## Density, density of states near the Fermi level and volume per atom of crystals of three elements

Calculated values of the density, density of states near the Fermi level and volume per atom for 12 crystals of three elements are collected in the table. The calculations used PBE+D3(BJ) in VASP. Mean atomic masses come straight from the formula, not from the calculations.

| crystal | mean atomic mass (u) | density (g/cm³) | DOS within 0.2 eV of the Fermi level (states/eV per atom) | volume per atom (Å³) |
|---|---|---|---|---|
| ZnPtSb3 (I4mm) | 125.1 | 9.8 | 0.513 | 21.3 |
| CuAuO4 (Amm2) | 54.1 | 8.0 | 0.629 | 11.2 |
| GaAuSe2 (P3m1) | 106.2 | 7.6 | 0.370 | 23.2 |
| HfNbSe4 (P2/m) | 97.9 | 7.3 | 0.422 | 22.2 |
| ZrMoSe4 (Cm) | 83.8 | 6.5 | 0.570 | 21.4 |
| LiZr3Se6 (P-3m1) | 75.4 | 5.7 | 0.288 | 22.2 |
| Ru2Br5Cl (Amm2) | 79.6 | 5.2 | 0.729 | 25.4 |
| GeSeS (P2/m) | 61.2 | 4.9 | 0.129 | 20.8 |
| GeSeS (P2_1/m) | 61.2 | 4.9 | 0.122 | 20.9 |
| In2SbBr (P-6m2) | 107.8 | 4.4 | 0.437 | 40.8 |
| TiMoS4 (Pm) | 45.3 | 4.3 | 0.576 | 17.3 |
| NbPS4 (P-6m2) | 42.0 | 3.9 | 0.608 | 18.0 |

Ru2Br5Cl has the highest density of states near the Fermi level in the table, 0.729 states/eV per atom, and GeSeS (P2_1/m) the lowest, 0.122 states/eV per atom. The mean atomic mass and the density of states near the Fermi level show no clear relation in this table. Averaged over the 6 crystals that contain selenium, the density of states near the Fermi level is 0.317 states/eV per atom, compared with 0.582 states/eV per atom for the rest.